Status of the work function and net spin moment per atom calculations for films with (10-10) faces

Below are the work function and net spin moment per atom for 10 films with (10-10) faces. I obtained every value from PBEsol calculations run in GPAW 26.7.0.

| crystal | crystal structure | film | work function (eV) | net moment per atom (μB) |
|---|---|---|---|---|
| TaV3C2(10-10) | – | 10 Å, Ta at the surface | 3.8 | 0.02 |
| AlCo(10-10) | R-3m | 5.4 Å | 4.3 | 0.40 |
| CrPtBiSb(10-10) | – | 7 Å, Bi at the surface | 4.4 | 0.81 |
| CoSn(10-10) | P6/mmm | 6.0 Å | 4.4 | 0.20 |
| Mn2P(10-10) | P-62m | 5.2 Å | 4.4 | 1.59 |
| FeGe(10-10) | P6/mmm | 9.9 Å | 4.5 | 0.80 |
| CrPtSb2(10-10) | P-3m1 | 7.1 Å | 4.7 | 0.80 |
| NiCu(10-10) | R-3m | 5.0 Å | 4.9 | 0.21 |
| VPtSi(10-10) | P6_3/mmc | 10.9 Å | 5.1 | 0.06 |
| CoPd(10-10) | NiAs type | 6.9 Å | 5.1 | 1.12 |

In this table, the net spin moment per atom and the work function show no clear connection.